## Minimum direct gaps for a set of crystals that contain silver

For 9 crystals that contain silver, the minimum direct gaps were calculated with r2SCAN+rVV10, using the unnamed code, and the results are collected in the following table. The mean atomic mass is included for reference. It is fixed by the formula and does not come from the calculations.

| crystal | structure | minimum direct gap (eV) | mean atomic mass (u) |
|---|---|---|---|
| AgCNO | Cm | 2.57 | 37 |
| Na3LiAgBr2Cl3 | Imm2 | 3.72 | 45 |
| ScAgS2 | P3m1 | 2.25 | 54 |
| TaAgO3 | Cmcm | 2.02 | 67 |
| LaAgO2 | R-3m | 3.39 | 70 |
| InAgS2 | Pna2_1 | 0.93 | 72 |
| K5AgTe3 | P-62m | 1.47 | 76 |
| AgBiP2Se6 | R-3 | 1.67 | 85 |
| AgBiPCl | Pmn2_1 | 0.78 | 96 |

- At one end of the range lies Na3LiAgBr2Cl3, whose minimum direct gap of 3.72 eV is the largest in the table. At the other end lies AgBiPCl, with 0.78 eV.
- As a rule, though not without exceptions, the mean atomic mass is lower for those crystals whose minimum direct gap is larger.
- Exceptions do occur. For LaAgO2, a minimum direct gap of 3.39 eV is found together with a mean atomic mass of 70 u, and for ScAgS2, a minimum direct gap of 2.25 eV together with a mean atomic mass of 54 u. Thus LaAgO2 has the larger minimum direct gap, but its mean atomic mass is higher.